This table lists the Fermi velocity and density of states near the Fermi level of 12 crystals with the Heusler structure, as calculated with PBEsol in FLEUR. The crystal structures had been relaxed with r2SCAN before these calculations.

| crystal | mean Fermi velocity (×10⁵ m/s) | DOS within 0.2 eV of the Fermi level (states/eV per atom) |
|---|---|---|
| LuInAu2 | 9.03 | 0.408 |
| GaFeCo2 | 5.92 | 0.289 |
| MnAlRu2 | 3.15 | 0.314 |
| CoAu2Sn | 2.27 | 1.296 |
| AlFeCo2 | 6.06 | 0.275 |
| GaCuAu2 | 11.74 | 0.289 |
| TiPd2Sn | 3.37 | 0.629 |
| ZrAlCu2 | 7.04 | 0.321 |
| InCuAu2 | 13.10 | 0.269 |
| AlCu2Ru | 3.56 | 0.630 |
| FeCo2Pb | 1.84 | 1.255 |
| LiGa2Rh | 8.23 | 0.388 |

Where the Fermi velocity is higher, the density of states near the Fermi level tends to be lower. Compared with GaFeCo2, LuInAu2 has the higher Fermi velocity (9.03 ×10⁵ m/s against 5.92 ×10⁵ m/s), yet its density of states near the Fermi level, at 0.408 states/eV per atom against 0.289 states/eV per atom, is higher. The highest density of states near the Fermi level in the table belongs to CoAu2Sn (1.296 states/eV per atom), the lowest to InCuAu2 (0.269 states/eV per atom). The 4 crystals that contain cobalt have a mean density of states near the Fermi level of 0.779 states/eV per atom, the others one of 0.406 states/eV per atom.